Below are formation energy and mean nearest-neighbour distance for 12 crystals of four elements, as obtained from calculations with r2SCAN in VASP. Unlike the other columns, the mean atomic mass does not come from the calculations but from the formula.

```
crystal             formation energy (eV/atom)  mean nearest-neighbour distance (Å)  mean atomic mass (u)
Mg2GeSnP4 (I-4)                          -0.40                                2.409                    45
LiGaNi3Cu3 (Amm2)                        -0.10                                2.479                    55
WMoS2O2 (Cmmm)                           -1.16                                2.140                    63
Ni3PdSiGe3 (Pm)                          -0.33                                2.355                    66
ScTaPb2O6 (Amm2)                         -2.61                                2.044                    74
TiTaCo9W (P3m1)                          -0.03                                2.504                    79
MgZrAlIr (F-43m)                         -0.75                                2.780                    84
Sr4Bi2PN (Amm2)                          -0.84                                2.881                   102
TaCd2SbAs4 (Pmm2)                        -0.02                                2.562                   103
AlGa2In3Sb6 (P31m)                       -0.21                                2.710                   103
CuAuSnSb (P3m1)                          -0.06                                2.696                   125
GeSn4PbTe6 (C2/m)                        -0.25                                3.112                   127
```

A higher mean atomic mass mostly goes with a larger mean nearest-neighbour distance in this table. Compared with Mg2GeSnP4, ScTaPb2O6 has a higher mean atomic mass (74 u against 45 u) but a smaller mean nearest-neighbour distance (2.044 Å against 2.409 Å), contrary to the tendency. Likewise, CuAuSnSb has a higher mean atomic mass than Sr4Bi2PN (125 u against 102 u) and yet a mean nearest-neighbour distance that is smaller (2.696 Å against 2.881 Å).

The results do not address whether each crystal can be made. Not all of them have been made, and some exist only on paper.